I calculated the defect formation energy, maximum shift of a host atom and outward shift of the neighbours of 8 point defects in crystals that contain nitrogen with LDA, using VASP, and the values are collected below.

| crystal | crystal structure | defect | defect formation energy (eV) | max. shift of a host atom (Å) | mean outward shift of neighbours (Å) |
|---|---|---|---|---|---|
| YSc5N6 | P-3m1 | Sc vacancy (site 3 of 3), cell of 35 atoms | 10.303 | 0.17 | 0.16 |
| Nb3Ga3N8 | P-6 | Nb vacancy, cell of 27 atoms | 9.831 | 1.16 | 0.55 |
| HfSi2N4 | Pm | N vacancy (site 8 of 8), cell of 27 atoms | 5.228 | 0.14 | −0.03 |
| ZrHfN2 | P-3m1 | N vacancy (next to 3 Hf and 3 Zr), cell of 31 atoms | 4.250 | 0.06 | 0.04 |
| Ga7InN8 | P3m1 | N vacancy (site 7 of 8), cell of 47 atoms | 4.223 | 0.10 | −0.07 |
| Ti2CN | R-3m | C-on-N antisite, +1.5% biaxial strain in the (0001) plane, cell of 28 atoms | 2.461 | 0.01 | 0.00 |
| B2PN | R3m | B-on-P antisite, cell of 28 atoms | 0.690 | 0.16 | −0.15 |
| YScN2 | C2/m | Sc-on-Y antisite (site 2 of 2), cell of 24 atoms | −0.482 | 0.06 | −0.06 |

At the top of the range in defect formation energy is the Sc vacancy in YSc5N6 with 10.303 eV, at the bottom the Sc-on-Y antisite in YScN2 with −0.482 eV. In general, where the outward shift of the neighbours is larger, the defect formation energy tends to be higher too. The Nb vacancy in Nb3Ga3N8 and the Sc vacancy in YSc5N6 go against this. The Nb vacancy in Nb3Ga3N8 has the larger outward shift of the neighbours of the two (0.55 Å against 0.16 Å), but its defect formation energy of 9.831 eV is lower than the 10.303 eV of the Sc vacancy in YSc5N6. Each defect is neutral, and its energy assumes that atoms are exchanged with the pure elements.